Computed maximum shift of a host atom, defect formation energy and outward shift of the neighbours of point defects in crystals that contain cobalt

The table lists the maximum shift of a host atom, defect formation energy and outward shift of the neighbours of 11 point defects in crystals that contain cobalt, which we calculate with PET-OMat-S in UPET.

```json
[
  {"crystal": "InCo3SnS2", "crystal structure": "R-3m", "defect": "S-on-In antisite, cell of 28 atoms", "max. shift of a host atom (Å)": 0.32, "defect formation energy (eV)": 1.18, "mean outward shift of neighbours (Å)": -0.3},
  {"crystal": "CoAuSi2", "crystal structure": "Pmn2_1", "defect": "Au vacancy, cell of 31 atoms", "max. shift of a host atom (Å)": 0.50, "defect formation energy (eV)": 0.13, "mean outward shift of neighbours (Å)": -0.2},
  {"crystal": "Al6CoIr5", "crystal structure": "Cmmm", "defect": "Ir vacancy (site 2 of 3), cell of 35 atoms", "max. shift of a host atom (Å)": 0.14, "defect formation energy (eV)": 1.72, "mean outward shift of neighbours (Å)": -0.1},
  {"crystal": "Co2Cu2SbAs", "crystal structure": "P4mm", "defect": "Cu-on-Sb antisite, cell of 24 atoms", "max. shift of a host atom (Å)": 0.23, "defect formation energy (eV)": 1.23, "mean outward shift of neighbours (Å)": -0.1},
  {"crystal": "CoNi2RuGe4", "crystal structure": "Pm", "defect": "Co vacancy (site 1 of 2), cell of 31 atoms", "max. shift of a host atom (Å)": 0.21, "defect formation energy (eV)": 0.78, "mean outward shift of neighbours (Å)": 0.0},
  {"crystal": "TiAl5CoMo", "crystal structure": "P4/mmm", "defect": "Co-on-Al antisite (next to 8 Al and 4 Mo), cell of 32 atoms", "max. shift of a host atom (Å)": 0.06, "defect formation energy (eV)": 1.07, "mean outward shift of neighbours (Å)": 0.0},
  {"crystal": "AlCoCu2", "crystal structure": "R-3m", "defect": "Cu vacancy, cell of 35 atoms", "max. shift of a host atom (Å)": 0.05, "defect formation energy (eV)": 1.14, "mean outward shift of neighbours (Å)": 0.0},
  {"crystal": "Nb2MnCoSb2", "crystal structure": "R3m", "defect": "Nb vacancy (10-fold site), cell of 23 atoms", "max. shift of a host atom (Å)": 0.09, "defect formation energy (eV)": 1.81, "mean outward shift of neighbours (Å)": 0.0},
  {"crystal": "HfCoNiSi2", "crystal structure": "C2/m", "defect": "Co-on-Hf antisite, cell of 30 atoms", "max. shift of a host atom (Å)": 0.05, "defect formation energy (eV)": 3.33, "mean outward shift of neighbours (Å)": 0.0},
  {"crystal": "CoCu", "crystal structure": "WC type", "defect": "Cu-on-Co antisite, cell of 36 atoms", "max. shift of a host atom (Å)": 0.03, "defect formation energy (eV)": 0.23, "mean outward shift of neighbours (Å)": 0.0},
  {"crystal": "Co3PdSi4", "crystal structure": "R3", "defect": "Pd-on-Si antisite (next to 6 Co, 1 Pd and 6 Si), cell of 32 atoms", "max. shift of a host atom (Å)": 0.21, "defect formation energy (eV)": 0.57, "mean outward shift of neighbours (Å)": 0.0}
]
```

A larger maximum shift of a host atom tends to go with a smaller outward shift of the neighbours in this set. The Co vacancy in CoNi2RuGe4 and the Ir vacancy in Al6CoIr5 run against this tendency: the Co vacancy in CoNi2RuGe4 has the larger maximum shift of a host atom of the two (0.21 Å against 0.14 Å), yet its outward shift of the neighbours, 0.0 Å, is larger than that of the Ir vacancy in Al6CoIr5, −0.1 Å. Of all entries, the Au vacancy in CoAuSi2 has the largest maximum shift of a host atom, at 0.50 Å, and the Cu-on-Co antisite in CoCu has the smallest, at 0.03 Å.